### Formation energy and volume per atom of crystals of space group Cmme: calculated values

Using Quantum ESPRESSO at the LDA level, the formation energy and volume per atom were worked out for 6 crystals of space group Cmme, as the table shows. No calculation was needed for the mean atomic mass, which followed from each formula.

| crystal | mean atomic mass (u) | formation energy (eV/atom) | volume per atom (Å³) |
|---|---|---|---|
| InCuO | 64.8 | -0.57 | 16.051 |
| InAuO | 109.3 | -0.37 | 18.725 |
| TiMo | 71.9 | -0.04 | 15.366 |
| AgW | 145.9 | 0.31 | 15.740 |
| AlW | 105.4 | 0.09 | 15.222 |
| CuW | 123.7 | 0.23 | 13.359 |

Among these crystals, AgW had the highest formation energy, at 0.31 eV/atom, and InCuO the lowest, at -0.57 eV/atom. Crystals with a higher mean atomic mass mostly had a higher formation energy as well. Not every pair followed this tendency. InAuO had the higher mean atomic mass (109.3 u against 71.9 u for TiMo), yet its formation energy was lower: -0.37 eV/atom against -0.04 eV/atom. For the 3 crystals that contain tungsten, the average formation energy was 0.21 eV/atom. The remaining crystals averaged -0.33 eV/atom.